Each row of the table is one of 13 films that contain hafnium. The columns give the density of states near the Fermi level, work function and mean nearest-neighbour distance. All entries were obtained with PBEsol in the unnamed plane-wave code.

| crystal | crystal structure | film | DOS within 0.2 eV of the Fermi level (states/eV per atom) | work function (eV) | mean nearest-neighbour distance (Å) |
|---|---|---|---|---|---|
| HfTi2C3(001) | – | 13 Å, Hf at the surface | 0.2 | 4.137 | 2.13 |
| HfTiCN(11-20) | R-3m | 4.7 Å | 0.5 | 3.580 | 2.13 |
| ZrHfSi2(001) | P2_1/c | 12.2 Å | 0.6 | 3.246 | 2.54 |
| ZrHfC2(11-20) | P-6m2 | 6.7 Å | 0.6 | 3.650 | 2.07 |
| HfNi2Si2(100) | I4/mmm | 3.7 Å | 0.6 | 4.490 | 2.31 |
| Hf3N2(11-20) | R-3m | 6.4 Å | 0.7 | 3.247 | 2.12 |
| ZrHfN(100) | Cmmm | 11.2 Å | 0.7 | 3.563 | 2.21 |
| ZrHf3Ta2Si4(100) | – | 14 Å, Zr at the surface | 0.7 | 3.804 | 2.56 |
| Hf2Pd(100) | – | 8 Å, Pd at the surface | 0.8 | 3.763 | 2.78 |
| Hf3P2(010) | Pnma | 5.3 Å | 0.9 | 3.921 | 2.57 |
| Hf13Ti2Si10(101) | – | 8 Å, Ti at the surface | 0.9 | 3.947 | 2.58 |
| ZrHfCo4Si4(010) | C2/m | 5.5 Å | 1.0 | 4.601 | 2.31 |
| ScHfCu2(110) | P4/mmm | 9.0 Å | 1.1 | 3.797 | 2.62 |

In most pairs of crystals, the one with the larger mean nearest-neighbour distance also has the higher density of states near the Fermi level. An exception appears with ZrHfSi2(001) and Hf3N2(11-20). With 2.54 Å, ZrHfSi2(001) has the larger mean nearest-neighbour distance, while Hf3N2(11-20) has 2.12 Å. The density of states near the Fermi level of ZrHfSi2(001), 0.6 states/eV per atom, is lower than the 0.7 states/eV per atom of Hf3N2(11-20). A further exception involves Hf2Pd(100) and ZrHfCo4Si4(010). The mean nearest-neighbour distance is 2.78 Å for Hf2Pd(100) and 2.31 Å for ZrHfCo4Si4(010). So Hf2Pd(100) has the larger mean nearest-neighbour distance. Its density of states near the Fermi level of 0.8 states/eV per atom is nevertheless lower than the 1.0 states/eV per atom of ZrHfCo4Si4(010). The mean nearest-neighbour distance ranges from 2.07 Å for ZrHfC2(11-20) to 2.78 Å for Hf2Pd(100).